Computed formation energy, mean nearest-neighbour distance and density of crystals of space group R3m that contain oxygen

The formation energy, mean nearest-neighbour distance and density of 10 crystals of space group R3m that contain oxygen, calculated at the MACE-MPA-0 level with MACE 0.3.16, are listed in the table.

```
crystal     formation energy (eV/atom)  mean nearest-neighbour distance (Å)  density (g/cm³)
CdSnO3                          -1.359                                2.172             6.66
SrZrHfPbO6                      -3.050                                2.160             7.42
In2O3                           -1.653                                2.153             6.59
Sc2CdO4                         -2.885                                2.084             4.56
BaSrTi2O6                       -3.257                                2.053             5.35
MgGaInO4                        -2.153                                2.010             5.36
CaTi2PbO6                       -2.849                                1.995             5.84
ZnAlGaO4                        -2.178                                1.946             5.02
AlSbO3                          -2.184                                1.908             5.40
MgAl2O4                         -3.082                                1.880             3.49
```

As a general tendency, crystals whose mean nearest-neighbour distance is larger also have a higher density. An exception is provided by Sc2CdO4 and AlSbO3: Sc2CdO4 has the larger mean nearest-neighbour distance (2.084 Å against 1.908 Å), yet its density is lower (4.56 g/cm³ against 5.40 g/cm³).